# Crystals that contain niobium: density, formation energy, density of states near the Fermi level and volume per atom

The following table gives the density, formation energy, density of states near the Fermi level and volume per atom of 18 crystals that contain niobium, as calculated with r2SCAN in VASP 6.6.1.

```
crystal    structure  density (g/cm³)  formation energy (eV/atom)  DOS within 0.2 eV of the Fermi level (states/eV per atom)  volume per atom (Å³)
Ti3Nb3C4       P-3m1             6.09                       -0.66                                                      0.433                12.832
Nb6InSn         Pm-3             8.80                       -0.13                                                      1.440                18.653
ZrTaNbN3        Imm2            10.07                       -1.39                                                      0.327                11.193
TaNb2P3         Immm             7.83                       -0.64                                                      0.620                16.254
SrLaNb2O6      I-42m             6.41                       -3.11                                                      0.359                13.159
TaNb2N3        P-6m2            10.43                       -1.37                                                      0.065                10.850
NbW        CsCl type            13.64                       -0.04                                                      0.596                16.846
Nb2Cr3Mo        R-3m             8.31                        0.17                                                      1.062                14.570
Ta5NbPtIr       Pmm2            16.78                       -0.50                                                      0.697                17.134
Ta3NbC4         Cmmm            12.70                       -0.72                                                      0.312                11.175
TiNbCu6         Pmm2             8.40                        0.00                                                      0.480                12.899
Nb3Cu4        I4/mmm             8.64                        0.16                                                      0.643                14.624
NbAg            R-3m             9.48                        0.31                                                      0.829                17.589
Hf2NbVN4       P-6m2            10.92                       -1.53                                                      0.456                10.581
Nb2Cd3Bi4      P-43m             7.98                        0.44                                                      0.786                31.438
Ti2NbRu3      P4/mmm             9.15                       -0.66                                                      0.500                14.875
Nb5CN4          R-3m             8.14                       -1.08                                                      0.399                10.867
TaNb2N3        P-3m1            10.55                       -1.10                                                      0.435                10.728
```

Of the crystals in the table, Nb2Cd3Bi4 had the largest volume per atom, at 31.438 Å³, and Hf2NbVN4 the smallest, at 10.581 Å³. The density of states near the Fermi level and the volume per atom tended to rise together: where the density of states near the Fermi level was higher, the volume per atom was usually larger as well.

An exception to this tendency was Hf2NbVN4: its density of states near the Fermi level was higher than that of ZrTaNbN3 (0.456 states/eV per atom against 0.327 states/eV per atom), yet its volume per atom was smaller (10.581 Å³ against 11.193 Å³). Nb2Cr3Mo and NbW also departed from the tendency: the density of states near the Fermi level of Nb2Cr3Mo was higher (1.062 states/eV per atom compared with 0.596 states/eV per atom), but its volume per atom (14.570 Å³) was smaller than the volume per atom of NbW (16.846 Å³). Averaged over the 5 crystals that contain nitrogen, the volume per atom was 10.844 Å³, compared with 16.311 Å³ for the remaining crystals.